We used UPET 0.3.1 with PET-OMat-S to calculate the maximum zone-centre phonon frequency without LO shift, isotopically pure lattice thermal conductivity at 300 K and volume per atom of 15 crystals that contain sulfur. The table shows the values. The column for mean atomic mass is derived from the formula alone.

\begin{tabular}{lrrrrr}
\hline
crystal & structure & max. phonon at Γ, no LO shift (cm⁻¹) & lattice thermal conductivity at 300 K, single isotopes (W/(m K)) & volume per atom (Å³) & mean atomic mass (u) \\
\hline
FeS2 & Pa-3 & 428.1 & 48 & 13.033 & 40.0 \\
FeS2 & Pnnm & 450.6 & 66 & 13.565 & 40.0 \\
NaIrS2 & P-3m1 & 342.2 & 14 & 18.425 & 69.8 \\
ZnS & P6\_3mc & 328.4 & 29 & 20.215 & 48.7 \\
ZnS & wurtzite & 323.0 & 36 & 20.225 & 48.7 \\
MgZn2SeS2 & P3m1 & 340.2 & 13 & 22.312 & 49.7 \\
Zn5TeSeS3 & R3m & 315.7 & 7 & 22.630 & 63.0 \\
Zn3TeS2 & I-4m2 & 290.4 & 9 & 23.126 & 64.6 \\
HfS2 & Fd-3m & 326.5 & 4 & 23.231 & 80.9 \\
CaS & rock salt & 216.8 & 24 & 23.351 & 36.1 \\
ZnCd3S4 & P3m1 & 308.1 & 8 & 24.652 & 66.4 \\
SnS & Pnma & 274.3 & 2 & 25.654 & 75.4 \\
SrS & rock salt & 172.5 & 11 & 27.852 & 59.8 \\
Cd2SeS & P-4m2 & 235.7 & 12 & 27.974 & 84.0 \\
BaS & rock salt & 135.9 & 6 & 33.664 & 84.7 \\
\hline
\end{tabular}

At 66 W/(m K), the isotopically pure lattice thermal conductivity at 300 K of FeS2 (Pnnm) is the highest in the set. The isotopically pure lattice thermal conductivity at 300 K of SnS is the lowest, at 2 W/(m K). Where the mean atomic mass is higher, the isotopically pure lattice thermal conductivity at 300 K is usually lower. The tendency does not hold for Cd2SeS and Zn5TeSeS3. Although the mean atomic mass of Cd2SeS is higher (84.0 u against 63.0 u), its isotopically pure lattice thermal conductivity at 300 K is higher (12 W/(m K) against 7 W/(m K)). NaIrS2 and SrS likewise depart from the trend. Of the two, NaIrS2 has the higher mean atomic mass (69.8 u and 59.8 u). The isotopically pure lattice thermal conductivity at 300 K of NaIrS2 (14 W/(m K)) is nonetheless higher than that of SrS (11 W/(m K)). The series CaS 24 W/(m K), SrS 11 W/(m K), BaS 6 W/(m K) shows an isotopically pure lattice thermal conductivity at 300 K that falls with each step down the group.